Crystals of two elements: minimum direct gap, effective hole mass and density

The table lists the minimum direct gap, effective hole mass and density of 15 crystals of two elements. All values were calculated with rev-vdW-DF2 in VASP 6.6.1.

| crystal | minimum direct gap (eV) | hole mass (mₑ) | density (g/cm³) |
|---|---|---|---|
| HCl (Cmc2_1) | 5.63 | 1.566 | 1.650 |
| AlCl3 (C2/m) | 5.10 | 1.510 | 2.504 |
| ClF3 (Cmc2_1) | 2.71 | 3.699 | 2.623 |
| Ge2O3 (Cmcm) | 2.42 | 1.701 | 5.470 |
| Ge5O6 (P2_1/c) | 2.23 | 0.987 | 4.864 |
| SbI3 (R-3) | 1.97 | 1.113 | 5.090 |
| AlSe (P-6m2) | 1.89 | 0.397 | 3.507 |
| HfS2 (CdI2 type) | 1.80 | 0.708 | 6.115 |
| SiSe2 (Ibam) | 1.66 | 1.216 | 3.723 |
| GaS (P6_3/mmc) | 1.53 | 0.378 | 3.874 |
| HgO (Pnma) | 1.41 | 1.276 | 10.796 |
| SiP (Cmc2_1) | 1.28 | 0.714 | 2.397 |
| PbTe (Cmcm) | 0.95 | 0.173 | 8.189 |
| HgTe (P3_221) | 0.59 | 0.769 | 8.717 |
| Y2Se3 (Pnma) | 0.35 | 0.473 | 5.687 |

The minimum direct gap ranges from 0.35 eV for Y2Se3 to 5.63 eV for HCl. The minimum direct gap and the effective hole mass tend to rise together. A larger minimum direct gap mostly goes with a larger effective hole mass. One exception is AlSe. It has a larger minimum direct gap than HgO (1.89 eV against 1.41 eV), but a smaller effective hole mass (0.397 mₑ against 1.276 mₑ). Mean minimum direct gap of the 3 crystals that contain chlorine: 4.48 eV. Mean minimum direct gap of the others: 1.51 eV.